Calculated substitution energy and distance to the site's neighbours for point defects in crystals that contain oxygen

We calculated substitution energy and distance to the site's neighbours for 7 point defects in crystals that contain oxygen with SevenNet-l3i5, using SevenNet 0.13.0. The table gives the results.

```
crystal  crystal structure                      defect  substitution energy (eV)  mean distance to neighbours (Å)
AlGaO3                 R32   P-doped, cell of 40 atoms                     7.245                           2.1994
La2O3               P6/mmm   N-doped, cell of 30 atoms                     4.966                           2.4419
SrTiO3              P4/mbm   H-doped, cell of 30 atoms                     4.116                           2.0619
CuO               P4_2/mmc   H-doped, cell of 32 atoms                     2.015                           1.8770
Ga2O3                 C2/m   F-doped, cell of 30 atoms                     0.205                           2.1248
SrO              rock salt  Ca-doped, cell of 32 atoms                    -0.244                           2.5274
ZrO2                P2_1/c  Hf-doped, cell of 24 atoms                    -0.599                           2.1632
```

Of the crystals listed, Ca-doped SrO has the largest distance to the site's neighbours (2.5274 Å) and H-doped CuO the smallest distance to the site's neighbours (1.8770 Å). The distance to the site's neighbours varies without clear regard to the substitution energy. Only neutral defects are considered. Atoms are exchanged with the pure elements.